**Calculated shear modulus, mean nearest-neighbour distance, elastic constant C11 and elastic constant C12 of crystals that contain germanium**

The shear modulus, mean nearest-neighbour distance, elastic constant C11 and elastic constant C12 of 13 crystals that contain germanium were calculated with MACE-MPA-0 in MACE 0.3.16, and the results are collected in the following table.

```
crystal                    shear modulus (GPa)  mean nearest-neighbour distance (Å)  C11 (GPa)  C12 (GPa)
HfPtGe (half-Heusler)                    52.47                                2.671     206.00      142.4
SrGeS3 (cubic perovskite)                23.43                                2.607     111.63       28.2
TiVGe (I4/mmm)                           76.82                                2.589     212.18      150.5
Ni3PtRu3Ge4 (P3m1)                       43.52                                2.435     285.26      198.5
Co5Si3Ge2 (P4/mmm)                       34.31                                2.397     264.44      185.2
Mn2Co2SiGe (P-6m2)                       70.76                                2.381     328.34      137.7
NbCo6Si3Ge3 (P6mm)                       84.22                                2.371     293.79      129.7
Ge11C (P3m1)                             36.41                                2.353     126.41       45.0
La2MgGeO6 (P4/mmm)                       94.70                                2.057     298.08       90.3
ZrHfGe2O8 (P-4m2)                        57.95                                1.951     266.98       99.8
GeO2 (rutile)                           129.62                                1.899     275.32      139.2
HfGe2SnO8 (I-4)                          71.77                                1.851     388.79      162.9
HfSiGeSnO8 (I-4m2)                       75.65                                1.774     349.10       75.0
```

Elastic constant C12 and mean nearest-neighbour distance do not appear to be related in any clear way here. The highest elastic constant C12 in the table belongs to Ni3PtRu3Ge4 (198.5 GPa), the lowest elastic constant C12 to SrGeS3 (28.2 GPa).